The table lists the shear modulus, Debye temperature and volume per atom of 9 crystals that contain arsenic, calculated with WC in SIESTA 5.4.2.

| crystal | structure | shear modulus (GPa) | elastic Debye temperature (K) | volume per atom (Å³) |
|---|---|---|---|---|
| In2BiAs | P-4m2 | 18.1 | 174.30 | 33.4 |
| Ga2SbAs | P3m1 | 32.5 | 275.30 | 26.2 |
| MgCdSi2As4 | I-4 | 29.2 | 301.83 | 24.0 |
| AlAs | zinc blende | 39.4 | 381.71 | 23.3 |
| GaAs | zinc blende | 41.8 | 329.20 | 23.2 |
| Ga2AsP | P3m1 | 46.5 | 373.06 | 21.8 |
| Si3As4 | P-43m | 41.8 | 373.37 | 21.7 |
| ZrAs | P6_3/mmc | 71.7 | 393.80 | 20.1 |
| ZrAs | rock salt | 67.8 | 382.87 | 19.9 |

The highest shear modulus is found for ZrAs (P6_3/mmc), the lowest shear modulus for In2BiAs. A larger volume per atom is mostly accompanied by a lower shear modulus. For Ga2SbAs and MgCdSi2As4 the trend does not hold: Ga2SbAs has the larger volume per atom (26.2 Å³, 24.0 Å³ for MgCdSi2As4), and its shear modulus of 32.5 GPa is higher than the 29.2 GPa of MgCdSi2As4.